This table gathers the density of states near the Fermi level and mean nearest-neighbour distance of 15 crystals that contain cobalt, all computed at the PBEsol level with VASP.

| crystal | DOS within 0.2 eV of the Fermi level (states/eV per atom) | mean nearest-neighbour distance (Å) |
|---|---|---|
| Al3Co (Cu3Au type) | 0.37 | 2.66 |
| CoW (WC type) | 1.05 | 2.60 |
| YGa5Co (P4/mmm) | 0.27 | 2.58 |
| MnCoCu3Pd3 (P-4m2) | 1.08 | 2.58 |
| Co2Ni2Pt3Ru (P4mm) | 1.22 | 2.57 |
| ZnCo2Sn (P4/mmm) | 0.64 | 2.55 |
| Co3RhRu4 (Pmm2) | 1.18 | 2.54 |
| Co3NiRu3 (R3m) | 1.43 | 2.49 |
| Al3CoCu (I4mm) | 0.38 | 2.49 |
| TaNbCo6 (P-6m2) | 0.95 | 2.45 |
| Mn6CoMo (P-6m2) | 1.35 | 2.43 |
| Mn4FeCo3 (P4/mmm) | 0.96 | 2.42 |
| MnCoNi (I4mm) | 1.53 | 2.38 |
| Co2SeS (P-6m2) | 0.86 | 2.34 |
| CoHgO2 (R3m) | 0.57 | 1.92 |

In this table, the density of states near the Fermi level and the mean nearest-neighbour distance show no clear relation to each other. For the 3 members of the table that contain nickel, the mean density of states near the Fermi level comes to 1.39 states/eV per atom. The other crystals reach a mean of 0.81 states/eV per atom. Among these crystals, MnCoNi has the highest density of states near the Fermi level, at 1.53 states/eV per atom, and YGa5Co the lowest, at 0.27 states/eV per atom.